Listed here are 6 films that contain bromine together with their band gap, electron affinity and ionisation energy, each value having been calculated at the PBE level in CP2K 2026.2. Before the calculations, the structures were relaxed with PBEsol.

```json
[
  {"crystal": "CsRb2K3Br6(11-20)", "crystal structure": "–", "film": "7 Å, Rb at the surface", "band gap (eV)": 3.8, "electron affinity (eV)": 1.77, "ionisation energy (eV)": 5.579},
  {"crystal": "Li2BrCl(11-20)", "crystal structure": "P3m1", "film": "12.0 Å", "band gap (eV)": 5.3, "electron affinity (eV)": 2.12, "ionisation energy (eV)": 7.373},
  {"crystal": "Cs3RbI2Br2(10-10)", "crystal structure": "R-3m", "film": "6.0 Å", "band gap (eV)": 2.9, "electron affinity (eV)": 1.77, "ionisation energy (eV)": 4.704},
  {"crystal": "CsK3Tl2Br6(11-20)", "crystal structure": "–", "film": "7 Å, Tl at the surface", "band gap (eV)": 3.4, "electron affinity (eV)": 2.32, "ionisation energy (eV)": 5.681},
  {"crystal": "Cs2NaBr3(11-20)", "crystal structure": "P-3m1", "film": "4.7 Å", "band gap (eV)": 4.1, "electron affinity (eV)": 1.53, "ionisation energy (eV)": 5.623},
  {"crystal": "SrCaPBr(110)", "crystal structure": "P4/mmm", "film": "6.1 Å", "band gap (eV)": 1.2, "electron affinity (eV)": 2.35, "ionisation energy (eV)": 3.603}
]
```

A larger band gap is usually accompanied by a higher ionisation energy in this table. Not every crystal fits. CsRb2K3Br6(11-20) has a larger band gap than CsK3Tl2Br6(11-20) (3.8 eV against 3.4 eV), but a lower ionisation energy (5.579 eV against 5.681 eV). The ionisation energy ranges from 3.603 eV for SrCaPBr(110) to 7.373 eV for Li2BrCl(11-20).